**Results for crystals of space group P-6m2: mean nearest-neighbour distance and density**

The table below lists the mean nearest-neighbour distance and density of 10 crystals of space group P-6m2, calculated with rVV10 in the unnamed code. The column for mean atomic mass came from the formula alone, not from the calculations.

```
crystal    mean atomic mass (u)  mean nearest-neighbour distance (Å)  density (g/cm³)
WMoTe2S2                    100                               2.6075            7.460
TcBrN                        64                               2.3782            7.136
Ti3WTe8                     112                               2.8060            6.649
NbW2MoS8                     68                               2.4543            5.948
MoPBr                        69                               2.5757            5.812
LuPbAsI2                    142                               3.0672            5.410
TiTeS                        69                               2.6506            4.899
Al2InB3N6                    24                               1.7487            2.895
ScB5N6                       15                               1.5961            2.481
ScAl2B3N6                    18                               1.7213            2.287
```

There was a general trend in the table for the mean nearest-neighbour distance to be larger when the mean atomic mass was higher. An exception to this was found in WMoTe2S2 compared with TiTeS: 100 u against 69 u for the mean atomic mass, which is higher for WMoTe2S2, but 2.6075 Å against 2.6506 Å for the mean nearest-neighbour distance, which is smaller for WMoTe2S2. At the top of the range for mean nearest-neighbour distance was LuPbAsI2 with 3.0672 Å. At the bottom was ScB5N6 with 1.5961 Å.